## Shear modulus, Poisson's ratio and density of crystals that contain oxygen

I ran SG4 calculations in VASP for 17 crystals that contain oxygen. The table gives the resulting shear modulus, Poisson's ratio and density for each of them.

| crystal | structure | shear modulus (GPa) | Poisson's ratio | density (g/cm³) |
|---|---|---|---|---|
| TeO3 | R-3c | 101 | 0.113 | 6.234 |
| BaGeO3 | cubic perovskite | 117 | 0.206 | 7.191 |
| Ca2MgO3 | P-3m1 | 80 | 0.235 | 3.463 |
| Ba2ZrTiO6 | Fm-3m | 104 | 0.244 | 6.268 |
| BaZrO3 | cubic perovskite | 98 | 0.249 | 6.282 |
| MgAl2O4 | spinel | 98 | 0.282 | 3.562 |
| ReO3 | ReO3 type | 131 | 0.282 | 7.273 |
| Mg2Al3GaO8 | R-3m | 93 | 0.288 | 3.995 |
| MgAlGaO4 | Imma | 88 | 0.294 | 4.408 |
| SnO2 | rutile | 87 | 0.300 | 6.835 |
| MgGa2O4 | spinel | 77 | 0.309 | 5.178 |
| SnO2 | Pbca | 71 | 0.310 | 6.536 |
| Ba2Cu2O3 | C2/m | 18 | 0.339 | 5.197 |
| SnO2 | I4_1/amd | 50 | 0.350 | 6.051 |
| AlInO2 | I4mm | 35 | 0.357 | 4.815 |
| AlIn3O4 | Amm2 | 23 | 0.390 | 5.402 |
| InO | I4/mmm | 22 | 0.390 | 5.962 |

On the whole, Poisson's ratio falls as shear modulus rises in this table, though not in every case. Not every pair fits. The Poisson's ratio of MgAl2O4 is higher than that of Ca2MgO3 (0.282 against 0.235), although the shear modulus of MgAl2O4 is higher (98 GPa against 80 GPa). The shear modulus ranges from 18 GPa for Ba2Cu2O3 up to 131 GPa for ReO3.